**Table of volume per atom and density: crystals that contain tellurium**

The following table gives volume per atom and density for 10 crystals that contain tellurium. These are calculated values, obtained with VASP 6.6.1 at the rev-vdW-DF2 level.

| crystal | structure | volume per atom (Å³) | density (g/cm³) |
|---|---|---|---|
| Ge3SnTeSe2S | Pm | 25.185 | 5.392 |
| TaMoTeSe3 | P3m1 | 22.489 | 7.893 |
| FeCuTeO | P4/nmm | 17.956 | 6.080 |
| Ta2Mo2Te7Se | P3m1 | 25.521 | 8.274 |
| Cr2TeCl2O | Pmm2 | 22.341 | 3.945 |
| Zr2TeS3 | Pmn2_1 | 24.574 | 4.575 |
| GaIn3Te2S2 | P3m1 | 30.065 | 5.064 |
| TiWMo2Te8 | Pmm2 | 25.576 | 7.815 |
| HfNbTe4 | P-6m2 | 28.540 | 7.581 |
| Ca3SiTe | P-6m2 | 29.603 | 3.095 |

The volume per atom ranges from 17.956 Å³ for FeCuTeO to 30.065 Å³ for GaIn3Te2S2. For this set of crystals, knowing the density gives little guide to the volume per atom. For reference, density is mean atomic mass over volume per atom. Taking u and Å³, the quotient times 1.6605 is the density in g/cm³.